# Computed shear modulus and minimum optical phonon frequency of selected crystals that contain platinum

The calculations used PBE as implemented in the unnamed plane-wave code. They were carried out for 15 crystals that contain platinum. The table gives the resulting shear modulus and minimum optical phonon frequency. Unlike the other columns, the mean atomic mass is fixed by the formula.

| crystal | mean atomic mass (u) | shear modulus (GPa) | min. optical phonon at Γ (cm⁻¹) |
|---|---|---|---|
| CsKPtBr3Cl3 (R3m) | 79.2 | 5 | 12 |
| Pt2SiGe (P4/mmm) | 122.7 | 15 | -63 |
| AuPtSn8 (C222) | 134.2 | 21 | 38 |
| In4AuPt (R-3m) | 141.9 | 24 | 40 |
| Ba2AuPtAs2 (P-6m2) | 136.1 | 29 | 46 |
| CuPtSn2 (P-3m1) | 124.0 | 32 | 92 |
| PdPtSn2 (P-3m1) | 134.7 | 35 | 85 |
| FeHgPt2 (P4/mmm) | 161.6 | 42 | 53 |
| ZnAgPt2 (P4/mmm) | 140.9 | 50 | 67 |
| PdPtSi (P-62m) | 109.9 | 53 | 48 |
| NiPtSiGe (Pmc2_1) | 88.6 | 69 | 62 |
| Al3CuPt (P3m1) | 67.9 | 70 | 107 |
| TiPtSi (Pnma) | 90.3 | 96 | 74 |
| HfPtSi (Pnma) | 133.9 | 102 | 72 |
| Pt3Ru5 (Pmm2) | 136.3 | 117 | 69 |

In most pairs of crystals, the one with the higher shear modulus also has the higher minimum optical phonon frequency. An exception appears with NiPtSiGe and CuPtSn2. With 69 GPa, NiPtSiGe has the higher shear modulus, while CuPtSn2 has 32 GPa. The minimum optical phonon frequency of NiPtSiGe, 62 cm⁻¹, is lower than the 92 cm⁻¹ of CuPtSn2. A further counterexample is PdPtSi compared with PdPtSn2. The shear modulus of PdPtSi is 53 GPa. The shear modulus of PdPtSn2 is 35 GPa. Even so, the minimum optical phonon frequency of PdPtSi is lower: 48 cm⁻¹ for PdPtSi against 85 cm⁻¹ for PdPtSn2. Sorted by shear modulus, the table starts with CsKPtBr3Cl3 at 5 GPa. It ends with Pt3Ru5 at 117 GPa. In the table, a minus sign marks a frequency as imaginary. Any imaginary frequency means the structure is not stable as given. Whether all of these crystals can be made is not settled by calculations of this kind. Some are known only on paper.